**Change in volume per atom, distance to the site's neighbours and substitution energy of rhenium-doped crystals**

This table lists change in volume per atom, distance to the site's neighbours and substitution energy for 7 rhenium-doped crystals, all calculated with PET-OMat-S+D3(BJ) in UPET.

| crystal | crystal structure | defect | change in volume (%) | mean distance to neighbours (Å) | substitution energy (eV) |
|---|---|---|---|---|---|
| CdTe | zinc blende | Re-doped, cell of 32 atoms | -1.3 | 2.6027 | 4.197 |
| WMoS4 | Pmma | Re-doped, cell of 24 atoms | -0.2 | 2.3931 | 1.255 |
| WMoSe4 | P-6m2 | Re-doped, cell of 24 atoms | -0.1 | 2.5193 | 1.277 |
| InAs | zinc blende | Re-doped, cell of 32 atoms | -1.4 | 2.4106 | 2.851 |
| SnS2 | Fd-3m | Re-doped, cell of 24 atoms | -0.3 | 2.3969 | 1.005 |
| MoSeS | P-3m1 | Re-doped, −3% biaxial strain in the (0001) plane, cell of 24 atoms | 0.2 | 2.4403 | 1.116 |
| InSe | P-6m2 | Re-doped, cell of 32 atoms | -1.1 | 2.4512 | 3.648 |

In most cases, a crystal with a larger distance to the site's neighbours also has a higher substitution energy. It doesn't hold for Re-doped WMoSe4 compared with Re-doped InAs. Its distance to the site's neighbours is larger (2.5193 Å against 2.4106 Å), yet its substitution energy, at 1.277 eV, is lower than that of Re-doped InAs, at 2.851 eV. The largest distance to the site's neighbours in the table belongs to Re-doped CdTe, at 2.6027 Å, and the smallest to Re-doped WMoS4, at 2.3931 Å.